# Maximum atomic spin moment and mean nearest-neighbour distance for a set of crystals of space group P2/m

Calculations with PBEsol in VASP provide the maximum atomic spin moment and mean nearest-neighbour distance of the 13 crystals of space group P2/m shown in the table below.

| crystal | max. spin moment of an atom (μB) | mean nearest-neighbour distance (Å) |
|---|---|---|
| Nd2Fe3Ru3Si4 | 2.834 | 2.46 |
| MnMoB8 | 0.636 | 1.82 |
| FeNi3 | 2.608 | 2.43 |
| TiTa2VO8 | 1.843 | 1.97 |
| MnFe2Co | 2.156 | 2.40 |
| Nb4MnC2S4 | 1.678 | 2.24 |
| HfTi2VSe8 | 1.124 | 2.51 |
| Fe2NiPt | 2.754 | 2.56 |
| Fe3Co3Ni2 | 2.509 | 2.45 |
| MnGaSe2I | 4.063 | 2.57 |
| HfCrAgS4 | 2.764 | 2.46 |
| MnFe3 | 2.088 | 2.39 |
| MnCoAs4 | 0.619 | 2.36 |

The maximum atomic spin moment and the mean nearest-neighbour distance rise together in most cases, though not in every pair of crystals. FeNi3 departs from this tendency. Its maximum atomic spin moment is larger than that of HfTi2VSe8 (2.608 μB against 1.124 μB), yet its mean nearest-neighbour distance is smaller (2.43 Å against 2.51 Å). Another such case is that of Nd2Fe3Ru3Si4 and Fe2NiPt. The maximum atomic spin moment of Nd2Fe3Ru3Si4, 2.834 μB, is larger than that of Fe2NiPt, 2.754 μB, whereas the mean nearest-neighbour distance of Nd2Fe3Ru3Si4 (2.46 Å) is smaller than that of Fe2NiPt (2.56 Å). MnGaSe2I stands at the upper end of the range, with a maximum atomic spin moment of 4.063 μB, and MnCoAs4 at the lower end, with 0.619 μB.